# Calculated values of electron affinity and band gap for films that contain magnesium

Using VASP with MS2, I obtained the electron affinity and band gap of 6 films that contain magnesium, listed in the table below. Before these calculations, I relaxed all structures with r2SCAN.

| crystal | crystal structure | film | electron affinity (eV) | band gap (eV) |
|---|---|---|---|---|
| MgO(10-10) | wurtzite | 11.4 Å | 2.35 | 3.12 |
| MgZnTe2(11-20) | R3m | 8.8 Å | 3.26 | 2.44 |
| MgCdSeS(11-20) | P3m1 | 10.4 Å | 3.68 | 2.36 |
| MgTe(10-10) | P6_422 | 6.5 Å | 3.23 | 2.29 |
| MgSb2O6(100) | P4_2/mnm | 4.7 Å | 6.11 | 2.16 |
| MgPbSeS(11-20) | P-6m2 | 9.9 Å | 4.00 | 1.23 |

Crystals with a larger band gap tend to have a smaller electron affinity, although the trend is not without exceptions. For MgZnTe2(11-20) and MgTe(10-10), the trend is reversed: MgZnTe2(11-20) has the larger band gap of the two (2.44 eV and 2.29 eV), but the electron affinity of MgZnTe2(11-20) (3.26 eV) is larger than that of MgTe(10-10) (3.23 eV). In this set, the electron affinity is largest for MgSb2O6(100) and smallest for MgO(10-10).